**The electron affinity and ionisation energy of films that contain tin from calculation**

For each of 10 films that contain tin, we calculated the electron affinity and ionisation energy with RPBE, using SIESTA, and the results are collected in the table below. Keep in mind that a different method, PBEsol, was used to relax the crystal structures before these calculations were done.

```
crystal        crystal structure              film  electron affinity (eV)  ionisation energy (eV)
GeSnO4(001)               P2_1/c             7.4 Å                   6.147                    7.08
HfSnS4(100)                 P2_1            12.4 Å                   5.734                    6.34
Sn3N4(0001)               P6_3/m             8.6 Å                   5.278                    5.38
GeSn2N4(010)              P2_1/m             8.3 Å                   5.220                    5.38
ZnSnN2(11-20)               P3m1             6.8 Å                   4.636                    4.88
HfSnO4(010)               P2_1/m             3.5 Å                   4.556                    7.51
Cs2SnBr6(111)              Fm-3m            18.7 Å                   4.471                    6.03
GeSn(0001)                  R-3m  21.2 Å, H-capped                   4.217                    4.33
Si3Sn(11-20)                 R3m   8.1 Å, H-capped                   3.325                    4.58
Si2Ge3Sn(100)              I-4m2   8.1 Å, H-capped                   3.253                    4.26
```

At one end of the range is GeSnO4(001), whose electron affinity is largest in the table at 6.147 eV, and at the other end is Si2Ge3Sn(100), whose electron affinity is smallest, at 3.253 eV. The electron affinity follows the ionisation energy fairly well here. In most pairs of crystals, the one with the higher ionisation energy also has the larger electron affinity. Not every pair follows this pattern. Compare HfSnO4(010) and Sn3N4(0001): HfSnO4(010) has the higher ionisation energy, 7.51 eV to 5.38 eV, and still its electron affinity, 4.556 eV, is smaller than the 5.278 eV of Sn3N4(0001).